For 14 crystals that contain cadmium, we calculated the volume per atom and band gap with r2SCAN+D3(BJ)-ATM as implemented in the unnamed code. The calculations do not provide the mean atomic mass. It is obtained from the formula of each crystal. Whether all of these crystals can be made is not settled by such calculations. Some of them exist only on paper.

```
crystal             volume per atom (Å³)  band gap (eV)  mean atomic mass (u)
InCd3 (Cu3Au type)                22.309            0.0                   113
CdHg3Te4 (P-4m2)                  34.978            0.0                   153
ZnCdO2 (R3m)                      13.782            0.4                    52
ZnCdO2 (P3m1)                     13.810            0.4                    52
SrCdO2 (P4/mmm)                   14.934            0.6                    58
ZnCdSe2 (R3m)                     25.372            1.2                    84
Cd2AgCCl (P4mm)                   18.280            1.3                    76
Cd2AgCCl (Imma)                   18.311            1.4                    76
Mg2Cd2HgSe5 (C2)                  27.541            1.5                    87
Mg2Cd2HgTe5 (C2)                  34.183            1.6                   111
CdZnS2 (P-4m2)                    22.062            2.0                    60
MgCdSe2 (P-4m2)                   27.174            2.1                    74
Mg3CdSiSnO8 (R3m)                 10.976            2.6                    33
CdBiClO2 (P2_1/m)                 18.692            3.5                    78
```

There is a tendency for the mean atomic mass to be higher where the volume per atom is larger. MgCdSe2 and CdBiClO2 run against this tendency. MgCdSe2 has the larger volume per atom of the two (27.174 Å³ against 18.692 Å³), yet its mean atomic mass is lower (74 u against 78 u). Across the table, the volume per atom spans from 10.976 Å³ for Mg3CdSiSnO8 up to 34.978 Å³ for CdHg3Te4. A mean volume per atom of 32.234 Å³ is found for the 3 crystals that contain mercury, while the other crystals average 18.700 Å³.